Density of states near the Fermi level, maximum zone-centre phonon frequency without LO shift and minimum optical phonon frequency of crystals of four elements

Here we collect 11 crystals of four elements. For each, the density of states near the Fermi level, maximum zone-centre phonon frequency without LO shift and minimum optical phonon frequency were calculated with PBEsol, using VASP 6.6.1.

```
crystal    structure  DOS within 0.2 eV of the Fermi level (states/eV per atom)  max. phonon at Γ, no LO shift (cm⁻¹)  min. optical phonon at Γ (cm⁻¹)
VPbNO2        P4/mmm                                                      0.306                                 534.5                           -484.4
InCuAuBi        P3m1                                                      0.320                                 197.9                             79.2
Al3CuPtRh       P4mm                                                      0.357                                 353.1                             83.4
NbAlWC         P-6m2                                                      0.387                                 672.0                             67.5
CuAgPdGe       F-43m                                                      0.401                                 172.5                            121.1
MgZnHgTe3       P3m1                                                      0.491                                 264.6                             20.4
ZnCdNiSn        P3m1                                                      0.517                                 264.4                             98.6
TaAlCoRu        P4mm                                                      0.571                                 374.4                            143.1
TiCr2WC2        P4mm                                                      0.603                                 729.5                            144.6
YFeNiSi2       I-4m2                                                      0.608                                 416.3                            174.0
NbCoRuMo        Pmmm                                                      1.068                                 267.5                            105.0
```

There is a general tendency for the density of states near the Fermi level to be higher in crystals whose minimum optical phonon frequency is higher. An exception appears with Al3CuPtRh and MgZnHgTe3. The density of states near the Fermi level of Al3CuPtRh is lower (0.357 states/eV per atom, against 0.491 states/eV per atom for MgZnHgTe3), even though Al3CuPtRh has the higher minimum optical phonon frequency (83.4 cm⁻¹, against 20.4 cm⁻¹). The mean density of states near the Fermi level is 0.359 states/eV per atom among the 3 crystals that contain copper and 0.569 states/eV per atom among the rest. A negative frequency in the table above marks an imaginary phonon mode. Whenever such a mode appears, we conclude that the structure is not stable in the form that was computed.